Density of states near the Fermi level and work function of films that contain scandium

Below are 6 films that contain scandium with their density of states near the Fermi level and work function. All values were calculated in SIESTA at the PBEsol level. These calculations use geometries relaxed earlier with PBE.

| crystal | crystal structure | film | DOS within 0.2 eV of the Fermi level (states/eV per atom) | work function (eV) |
|---|---|---|---|---|
| ScRu(110) | CsCl type | 18.2 Å | 0.986 | 3.7 |
| ScNbInC(10-10) | P6_3mc | 8.4 Å | 0.773 | 2.9 |
| ScBN2(001) | C2/m | 14.6 Å | 0.138 | 4.4 |
| Sc4GaIn(11-20) | P-6m2 | 9.9 Å | 1.250 | 3.3 |
| YScSb2(001) | – | 12 Å, Y at the surface | 0.190 | 4.0 |
| Sc3PSe2(110) | – | 12 Å, P at the surface | 0.606 | 3.6 |

Range of density of states near the Fermi level: from 0.138 states/eV per atom for ScBN2(001) up to 1.250 states/eV per atom for Sc4GaIn(11-20). On the whole, crystals with a higher density of states near the Fermi level have a smaller work function, though not without exception. Compare ScRu(110) with ScNbInC(10-10): ScRu(110) has the higher density of states near the Fermi level (0.986 states/eV per atom against 0.773 states/eV per atom) but the larger work function (3.7 eV against 2.9 eV).